Calculated values of density and volume per atom for crystals that contain arsenic

Calculations with GFN1-xTB in tblite 0.8.0 supply the density and volume per atom of 9 crystals that contain arsenic, and the table collects the results. Unlike the other columns, the mean atomic mass is not computed from the calculations. It is fixed by the formula alone.

```json
[
  {"crystal": "B5As2P3 (C2)", "density (g/cm³)": 3.976, "volume per atom (Å³)": 12.40, "mean atomic mass (u)": 29.68},
  {"crystal": "Al3Ga4As6P (I-4m2)", "density (g/cm³)": 4.358, "volume per atom (Å³)": 22.87, "mean atomic mass (u)": 60.02},
  {"crystal": "Al3In2As4N (R3m)", "density (g/cm³)": 4.796, "volume per atom (Å³)": 21.61, "mean atomic mass (u)": 62.43},
  {"crystal": "Ga4As3P (P-43m)", "density (g/cm³)": 4.703, "volume per atom (Å³)": 23.59, "mean atomic mass (u)": 66.83},
  {"crystal": "Ga3AlAs4 (I-42m)", "density (g/cm³)": 4.756, "volume per atom (Å³)": 23.39, "mean atomic mass (u)": 66.98},
  {"crystal": "Al2Ga3InAs6 (P31m)", "density (g/cm³)": 4.925, "volume per atom (Å³)": 23.25, "mean atomic mass (u)": 68.96},
  {"crystal": "AlGa5SbAs5 (Pm)", "density (g/cm³)": 4.940, "volume per atom (Å³)": 24.42, "mean atomic mass (u)": 72.66},
  {"crystal": "Ga7Sb2As5 (R3m)", "density (g/cm³)": 5.146, "volume per atom (Å³)": 25.49, "mean atomic mass (u)": 79.01},
  {"crystal": "In7As3P3N (Imm2)", "density (g/cm³)": 5.297, "volume per atom (Å³)": 25.42, "mean atomic mass (u)": 81.10}
]
```

If we order the crystals by mean atomic mass, we see that those with a higher mean atomic mass mostly also have a higher density, though not in every case. Ga4As3P and Al3In2As4N run against this tendency. Ga4As3P has the higher mean atomic mass (66.83 u against 62.43 u), while its density of 4.703 g/cm³ is lower than the 4.796 g/cm³ of Al3In2As4N. A mean density of 5.006 g/cm³ is found for the 3 crystals that contain indium, against 4.646 g/cm³ for all the rest. The two ends of the table in density are In7As3P3N, with 5.297 g/cm³, and B5As2P3, with 3.976 g/cm³, the former having the highest density and the latter the lowest density.